Table of minimum optical phonon frequency and elastic constant C12 for crystals that contain lanthanum

For each of 12 crystals that contain lanthanum, the table gives minimum optical phonon frequency and elastic constant C12. The values come from calculations with CHGNet 0.3.0, carried out in the chgnet package.

```
crystal              min. optical phonon at Γ (cm⁻¹)  C12 (GPa)
La2CdNiO6 (R-3)                                   84        123
La2TiBiO6 (R3)                                    84         90
LaScRuBiO6 (R3)                                   80        131
La2NiHgO6 (R-3)                                   79        147
La2YAlO6 (R-3)                                    68        123
La2O3 (P-3m1)                                     66        121
K2La2V3O10 (I4/mmm)                               31         45
La2TiNiO6 (P4/mmm)                               -27        102
LaPrV2O6 (P4/mmm)                               -127        141
LaHf2CuO6 (P4/mmm)                              -131         92
LaZr2CuO6 (P4/mmm)                              -138         68
La2TiFeO6 (P4/mmm)                              -227        144
```

Sorting the entries by elastic constant C12 does not bring the minimum optical phonon frequency into any clear order. Of all entries, La2NiHgO6 has the highest elastic constant C12, 147 GPa, and K2La2V3O10 the lowest elastic constant C12, 45 GPa. In the phonon frequencies listed here, a negative value represents an imaginary frequency, and an imaginary frequency means the structure is unstable in the given form.